The table below lists the band gap and ionisation energy of 19 films with (001) faces that contain oxygen, all calculated with LAK in VASP. Before these calculations, the crystal structures were relaxed with a different method, PBEsol.

```
crystal           crystal structure                     film  band gap (eV)  ionisation energy (eV)
BaO(001)                  rock salt                   11.2 Å           2.29                    3.24
ZrHfO4(001)                    P2_1                   10.5 Å           2.55                    4.04
CsSbO2(001)                    C2/c                    7.1 Å           2.86                    4.55
KSbO2(001)                     C2/c                    4.6 Å           2.66                    4.68
SrCO3(001)                     Pnma                   12.6 Å           4.43                    4.82
AlGaCu2O4(001)                 Pnnm                    5.8 Å           1.39                    4.85
Ge3Sn3Se4O8(001)                  –   8 Å, Se at the surface           0.54                    5.63
Ti5Se2O8(001)                     –  12 Å, Se at the surface           0.77                    6.41
TiO2(001)                         –   12 Å, O at the surface           1.88                    6.51
LiAlO2(001)                P4_12_12                    6.3 Å           4.41                    6.72
SiO2(001)                    rutile                    9.4 Å           3.33                    7.09
CdSnO3(001)                    C2/m                   14.1 Å           1.45                    7.25
Ge2SnO6(001)                   C2/c                    8.0 Å           1.64                    7.36
ZrO2(001)                    P2_1/c                   10.4 Å           3.96                    7.42
HfO2(001)                    P2_1/c                    5.2 Å           4.78                    7.56
SiGeO4(001)                  P2_1/c                    7.0 Å           3.79                    7.60
GeSnO4(001)                       –    8 Å, O at the surface           1.60                    7.67
GeO2(001)                  P4_12_12                    9.0 Å           2.51                    8.41
TiGe2O6(001)                     C2                   17.3 Å           4.33                    8.78
```

The highest ionisation energy in this table is that of TiGe2O6(001), 8.78 eV, while the lowest is that of BaO(001), 3.24 eV. For these crystals, the band gap and the ionisation energy do not appear to be related in any clear way.